### Table of volume per atom and formation energy for crystals of two elements

Calculations with MACE-MPA-0 in MACE 0.3.16 supplied the volume per atom and formation energy shown below for 16 crystals of two elements.

```
crystal    structure  volume per atom (Å³)  formation energy (eV/atom)
Ru2C3       P6_3/mmc                   9.3                       0.603
RuW             Amm2                  15.0                       0.074
SiSn7             Cm                  33.3                       0.049
RbNa2          P-3m1                  53.0                       0.048
SiGe           P-6m2                  21.8                       0.022
Si2Ge           P3m1                  21.3                       0.011
In4Ag           Ccce                  25.9                      -0.001
W3Mo            Cmmm                  15.9                      -0.003
Mg7Zn          P-6m2                  21.6                      -0.004
TiCu2         P6/mmm                  13.6                      -0.113
V3Sb           Pm-3n                  15.1                      -0.165
Ta2Se5        I4/mmm                  40.2                      -0.269
TiAl3     Cu3Au type                  15.5                      -0.388
CuO      zinc blende                  11.6                      -0.567
SnO2        P6_3/mmc                  30.0                      -1.357
Y2O3          P2_1/m                  14.1                      -3.623
```

Within this set, knowing the volume per atom of a crystal says little about its formation energy. No crystal in the table exceeds the volume per atom of RbNa2, which is 53.0 Å³, and none falls below that of Ru2C3, which is 9.3 Å³.